Calculated formation energy, volume per atom and net spin moment per atom outside the frozen 4f shells for crystals of four elements

Each row is one of 7 crystals of four elements. The columns hold the formation energy, volume per atom and net spin moment per atom outside the frozen 4f shells. We calculated them in VASP with PBE+U.

| crystal | formation energy (eV/atom) | volume per atom (Å³) | net moment per atom, without frozen 4f (μB) |
|---|---|---|---|
| LaSm3Cr4O12 (Pm) | −3.18 | 11.9 | 0.00 |
| Sr2Er2Cr4O11 (Cmmm) | −2.88 | 12.2 | 0.00 |
| CaTbMn2O6 (Pmn2_1) | −2.79 | 11.2 | 0.70 |
| SrTbMn4O7 (Cc) | −2.50 | 14.3 | 0.08 |
| PrMn4Cu3O12 (Im-3) | −1.84 | 10.4 | 0.80 |
| EuTmIr2Ge4 (Immm) | −0.72 | 19.9 | 0.88 |
| SmGdNi4B4 (P4/mmm) | −0.38 | 12.4 | 0.80 |

Compare the formation energy with the net spin moment per atom outside the frozen 4f shells. On the whole, a higher formation energy comes with a larger net spin moment per atom outside the frozen 4f shells. The tendency does not always hold. For SrTbMn4O7 the formation energy is −2.50 eV/atom, for CaTbMn2O6 it is −2.79 eV/atom. The net spin moment per atom outside the frozen 4f shells of SrTbMn4O7 is 0.08 μB, which is smaller than the 0.70 μB of CaTbMn2O6. Of all crystals here, SmGdNi4B4 has the highest formation energy: −0.38 eV/atom. LaSm3Cr4O12 has the lowest formation energy: −3.18 eV/atom.

A calculated crystal is not always a real one. Calculations of this kind do not show whether all of these can be made, and some exist only on paper.